This table collects calculated volume per atom, band gap and c/a ratio for 8 crystals that contain boron. The calculations used PBEsol and were carried out in the unnamed plane-wave code.

```
crystal  structure  volume per atom (Å³)  band gap (eV)    c/a
BAs       wurtzite                 13.53            1.0  1.656
BAs         P6_422                 12.56            0.3  2.159
Al3BC     P6_3/mmc                 12.10            0.4  3.300
MgB2        I4/mmm                  9.88            0.0  3.133
B6As          R-3m                  9.16            2.6  1.934
B6P           R-3m                  8.66            2.4  1.975
AlB2        P6/mmm                  8.47            0.0  1.089
BN          P6_422                  5.64            3.6  2.234
```

Sorting by c/a ratio does not produce any recognizable order in the volume per atom. Across the table, Al3BC is at the top end of the c/a ratio range with 3.300, and AlB2 is at the bottom end with 1.089.